### Table of density of states near the Fermi level and volume per atom for a set of crystals that contain nitrogen

This table brings together the density of states near the Fermi level and volume per atom of 12 crystals that contain nitrogen. The numbers come from calculations with PBEsol in VASP.

```
crystal    structure  DOS within 0.2 eV of the Fermi level (states/eV per atom)  volume per atom (Å³)
In3PN2          P3m1                                                      0.124                  18.4
Zr4CN3          R-3m                                                      0.296                  12.1
RbCrCuN2       P-4m2                                                      0.357                  15.6
HfTiWN3         Imm2                                                      0.382                  10.2
Zr2MoN3         Immm                                                      0.423                  11.1
TaNb3N4         R-3m                                                      0.440                  10.5
Ti2WN3         P-3m1                                                      0.468                   9.5
TiTa2N3         Amm2                                                      0.494                  10.3
HfTi2MoN4      I-4m2                                                      0.550                  10.0
Ti4CN           Cmmm                                                      0.572                  12.4
NbMoN2      I4_1/amd                                                      0.590                  10.2
CrN         P6_3/mmc                                                      0.677                   7.9
```

The density of states near the Fermi level and the volume per atom pull in opposite directions. A higher density of states near the Fermi level usually means a smaller volume per atom. An exception to this trend shows up with Ti4CN and HfTiWN3. Although Ti4CN has the higher density of states near the Fermi level of the two (0.572 states/eV per atom against 0.382 states/eV per atom), its volume per atom is larger, at 12.4 Å³ against 10.2 Å³. The volume per atom spans from 7.9 Å³ for CrN up to 18.4 Å³ for In3PN2.